This table holds calculated band gaps for 13 crystals that contain sodium. The calculations used PBEsol and were run in CP2K. The mean atomic mass is fixed by the formula of each crystal, so it is not an output of the calculations.

| crystal | mean atomic mass (u) | band gap (eV) |
|---|---|---|
| Na2Se (P6_3/mmc) | 42 | 0.88 |
| Na3Co3GeO8 (P2/m) | 30 | 0.86 |
| NaZnAs (P4/nmm) | 54 | 0.33 |
| NaHg (CsCl type) | 112 | 0.00 |
| NaNO2 (Imm2) | 17 | 2.44 |
| NaLiSe2 (P-6m2) | 47 | 0.19 |
| NaTlF2 (R-3m) | 66 | 2.52 |
| NaCeTi2O6 (Fm-3m) | 35 | 1.73 |
| Na3Bi (Fm-3m) | 69 | 0.00 |
| NaLi3C2O6 (P-3m1) | 14 | 3.27 |
| Na2OsBr6 (Fm-3m) | 80 | 0.00 |
| K2NaInAs2 (Ibam) | 61 | 0.67 |
| NaCrS2 (P-3m1) | 35 | 1.12 |

Crystals with a larger band gap mostly have a lower mean atomic mass. Against this trend, NaTlF2 has a mean atomic mass of 66 u, which is higher than the 30 u of Na3Co3GeO8, although its band gap of 2.52 eV is larger than the 0.86 eV of Na3Co3GeO8. I split the table into the 4 crystals that contain oxygen and the others. The mean band gap is 2.08 eV in the first group and 0.63 eV in the second.

I expect the band gaps from PBEsol to be smaller than measured ones, as is usual for this method.